**Crystals of space group Imm2 that contain germanium compared by formation energy, minimum direct gap and mean nearest-neighbour distance**

Here are 7 crystals of space group Imm2 that contain germanium with their formation energy, minimum direct gap and mean nearest-neighbour distance, all calculated with PBEsol in CP2K.

```
crystal,formation energy (eV/atom),minimum direct gap (eV),mean nearest-neighbour distance (Å)
KLiGe2,0.157,0.8,2.6911
TiSi2GeO8,-2.507,1.7,1.8001
RbLiGe2,0.173,0.7,2.7170
ZrSi2GeO8,-2.507,2.3,1.8134
Si2GeSnO8,-2.064,2.1,1.8143
Sc2GeTe2Se2,-1.042,0.2,2.7108
SiGe2,0.030,0.8,2.4327
```

Averaged over the crystals that contain oxygen, 3 in all, the formation energy is -2.359 eV/atom. For the rest it is -0.171 eV/atom. The formation energy and the mean nearest-neighbour distance mostly go together. A higher formation energy usually comes with a larger mean nearest-neighbour distance. Compare KLiGe2 with Sc2GeTe2Se2. The formation energy is 0.157 eV/atom for KLiGe2 and -1.042 eV/atom for Sc2GeTe2Se2. The mean nearest-neighbour distance is 2.6911 Å and 2.7108 Å. So KLiGe2 has the higher formation energy and yet the smaller mean nearest-neighbour distance.